Below are 9 point defects in crystals that contain oxygen with their substitution energy, distance to the site's neighbours and change in volume per atom. We computed them with PBE, using Quantum ESPRESSO 7.5.

```
crystal     crystal structure                      defect  substitution energy (eV)  mean distance to neighbours (Å)  change in volume (%)
LaHO                   P4/nmm  Cl-doped, cell of 24 atoms                       3.7                             2.81                 5.648
TaNb3O8                  Cmmm  Cl-doped, cell of 24 atoms                       2.6                             2.52                 3.925
SiO2                       C2  Al-doped, cell of 24 atoms                       2.4                             1.74                 3.862
YCrO4                  I4_1/a  Ca-doped, cell of 24 atoms                       1.6                             2.45                 1.034
VO                       R-3m  Cr-doped, cell of 32 atoms                       1.0                             2.18                 0.472
ZrTiPb2O6                P4mm  In-doped, cell of 40 atoms                       1.0                             2.31                 0.252
Zr3HfO8                  Amm2  Sc-doped, cell of 24 atoms                       2.6                             2.10                -0.108
Ir3WO8                   Immm  Al-doped, cell of 24 atoms                      -5.6                             1.97                -1.679
ZrTi2Pb3O9               P4mm  Bi-doped, cell of 30 atoms                       1.4                             2.32                -2.219
```

Where the change in volume per atom is larger, the substitution energy is usually higher too. Ca-doped YCrO4 and Sc-doped Zr3HfO8 break the trend. With 1.034 %, the change in volume per atom of Ca-doped YCrO4 is larger than the -0.108 % of Sc-doped Zr3HfO8. The substitution energy of Ca-doped YCrO4 is lower, though: 1.6 eV against 2.6 eV. The highest substitution energy is found for Cl-doped LaHO (3.7 eV), the lowest substitution energy for Al-doped Ir3WO8 (-5.6 eV).

The defects are neutral. Their energies are for atoms exchanged with the pure elements.